## Crystals that contain tellurium, elastic constant C12, Debye temperature and volume per atom

Below are elastic constant C12, Debye temperature and volume per atom for 12 crystals that contain tellurium. The values were computed with PBE+D3, using SIESTA.

```json
[
  {"crystal": "Na2Ag2TeSe", "structure": "P4mm", "C12 (GPa)": 17.19, "elastic Debye temperature (K)": 202.4, "volume per atom (Å³)": 23.397},
  {"crystal": "Cd4TeSe3", "structure": "P-43m", "C12 (GPa)": 45.26, "elastic Debye temperature (K)": 140.1, "volume per atom (Å³)": 29.735},
  {"crystal": "LiGaTe2", "structure": "I-42d", "C12 (GPa)": 24.89, "elastic Debye temperature (K)": 197.6, "volume per atom (Å³)": 29.975},
  {"crystal": "LiInTe2", "structure": "I-42d", "C12 (GPa)": 25.57, "elastic Debye temperature (K)": 173.6, "volume per atom (Å³)": 32.888},
  {"crystal": "Li2Ag2TeSe", "structure": "P4mm", "C12 (GPa)": 20.46, "elastic Debye temperature (K)": 179.0, "volume per atom (Å³)": 19.954},
  {"crystal": "Zn4TeSe3", "structure": "P-43m", "C12 (GPa)": 51.79, "elastic Debye temperature (K)": 241.1, "volume per atom (Å³)": 24.043},
  {"crystal": "Ga2CdTe4", "structure": "I-4", "C12 (GPa)": 17.38, "elastic Debye temperature (K)": 174.5, "volume per atom (Å³)": 32.516},
  {"crystal": "HgCdTe2", "structure": "P-4m2", "C12 (GPa)": 32.07, "elastic Debye temperature (K)": 149.7, "volume per atom (Å³)": 34.346},
  {"crystal": "K2Ag2TeSe", "structure": "P4mm", "C12 (GPa)": 5.95, "elastic Debye temperature (K)": 162.9, "volume per atom (Å³)": 28.315},
  {"crystal": "MgTe", "structure": "rock salt", "C12 (GPa)": 27.70, "elastic Debye temperature (K)": 307.5, "volume per atom (Å³)": 26.327},
  {"crystal": "ZnCu2GeTe4", "structure": "I-42m", "C12 (GPa)": 53.26, "elastic Debye temperature (K)": 214.3, "volume per atom (Å³)": 27.409},
  {"crystal": "Cd2HgTe3", "structure": "P3m1", "C12 (GPa)": 30.51, "elastic Debye temperature (K)": 132.5, "volume per atom (Å³)": 35.599}
]
```

The highest elastic constant C12 belongs to ZnCu2GeTe4, at 53.26 GPa. The lowest belongs to K2Ag2TeSe, at 5.95 GPa. Sorting by elastic constant C12 gives no clear pattern in volume per atom. For Na2Ag2TeSe and Ga2CdTe4, elastic constant C12 is almost the same (17.19 GPa, 17.38 GPa), while volume per atom is clearly not (23.397 Å³, 32.516 Å³).